**Maximum gap near the Fermi level and substitution energy for a set of sulfur-doped crystals**

The table lists the maximum gap near the Fermi level and substitution energy of 18 sulfur-doped crystals, all calculated with PBE in VASP 6.6.1.

```
crystal,crystal structure,defect,max. gap near the Fermi level (eV),substitution energy (eV)
MgF2,P4_2/mnm,"S-doped, +1.5% biaxial strain in the (001) plane, cell of 24 atoms",3.466,6.898
SiO2,P6_322,"S-doped, cell of 36 atoms",4.213,4.336
MgZnSi2N4,P2_1,"S-doped, cell of 32 atoms",2.923,3.422
Cs2BrCl,R-3m,"S-doped, cell of 28 atoms",3.388,3.160
Rb3BrCl2,P-6m2,"S-doped, cell of 24 atoms",3.217,3.102
RbI,CsCl type,"S-doped, cell of 32 atoms",2.924,2.753
LiBr,I4/mmm,"S-doped, +2% biaxial strain in the (001) plane, cell of 32 atoms",4.064,2.749
MgCl2,P4_2/mnm,"S-doped, −1% biaxial strain in the (001) plane, cell of 24 atoms",3.261,2.703
LuBi2ClO4,P4/mmm,"S-doped, cell of 32 atoms",1.096,2.696
Li4Br3Cl,Pm-3m,"S-doped, cell of 32 atoms",4.183,2.655
MgZn2O3,Pmm2,"S-doped, cell of 48 atoms",1.344,2.601
Y2CBrN3,Cmmm,"S-doped, cell of 28 atoms",2.079,1.434
YSc2InN4,I-4m2,"S-doped, cell of 32 atoms",0.649,1.089
AuBr,Fddd,"S-doped, +2% biaxial strain in the (110) plane, cell of 32 atoms",1.641,0.909
AlP,zinc blende,"S-doped, cell of 54 atoms",1.623,0.282
Mg2PCl,R3m,"S-doped, +1.2% biaxial strain in the (0001) plane, cell of 28 atoms",0.594,0.250
CuI,zinc blende,"S-doped, cell of 32 atoms",1.139,-0.057
CaTe,rock salt,"S-doped, cell of 32 atoms",1.560,-0.578
```

The highest substitution energy in the table, 6.898 eV, was found for S-doped MgF2. The lowest, -0.578 eV, was found for S-doped CaTe. Crystals with a larger maximum gap near the Fermi level mostly had a higher substitution energy as well. S-doped Li4Br3Cl and S-doped MgZnSi2N4 went against this. With a maximum gap near the Fermi level of 4.183 eV, S-doped Li4Br3Cl exceeded S-doped MgZnSi2N4, at 2.923 eV, yet the substitution energy of S-doped Li4Br3Cl was 2.655 eV and thus lower than the 3.422 eV of S-doped MgZnSi2N4. All defects were taken as neutral, with energies referred to atoms exchanged with the pure elements.